**Crystals that contain titanium: formation energy, mean nearest-neighbour distance and minimum direct gap**

Here are 12 crystals that contain titanium. The formation energy, mean nearest-neighbour distance and minimum direct gap in each row come from r2SCAN+D3(BJ) calculations run in GPAW 26.7.0.

```
crystal    structure  formation energy (eV/atom)  mean nearest-neighbour distance (Å)  minimum direct gap (eV)
MgTiO3          P4mm                       -2.98                               1.8755                     3.72
TiP2O6F2       P-3m1                       -2.73                               1.5588                     2.79
MgTiS3          P4mm                       -1.29                               2.3181                     1.74
TiPbBr6         P312                       -1.42                               2.5812                     1.64
MgTiSe3         P4mm                       -0.97                               2.4402                     1.29
TiSnS4          P3m1                       -1.07                               2.4932                     0.82
HfTiS4          P3m1                       -1.72                               2.4833                     0.75
ZrTi2S6        P-3m1                       -1.66                               2.4690                     0.60
TiSn2Se5S       P3m1                       -0.73                               2.6279                     0.46
TiSnSe4        P-3m1                       -0.84                               2.6295                     0.44
Zr2TiSe6        C2/m                       -1.48                               2.6140                     0.43
Hf3TiSe8        C2/m                       -1.49                               2.6262                     0.33
```

The mean nearest-neighbour distance ranges from 1.5588 Å for TiP2O6F2 up to 2.6295 Å for TiSnSe4. Crystals with a larger mean nearest-neighbour distance mostly have a smaller minimum direct gap. ZrTi2S6 and TiPbBr6 are one counterexample. The mean nearest-neighbour distance of TiPbBr6 (2.5812 Å) is larger than that of ZrTi2S6 (2.4690 Å), but the minimum direct gap of TiPbBr6 (1.64 eV) is larger than that of ZrTi2S6 (0.60 eV).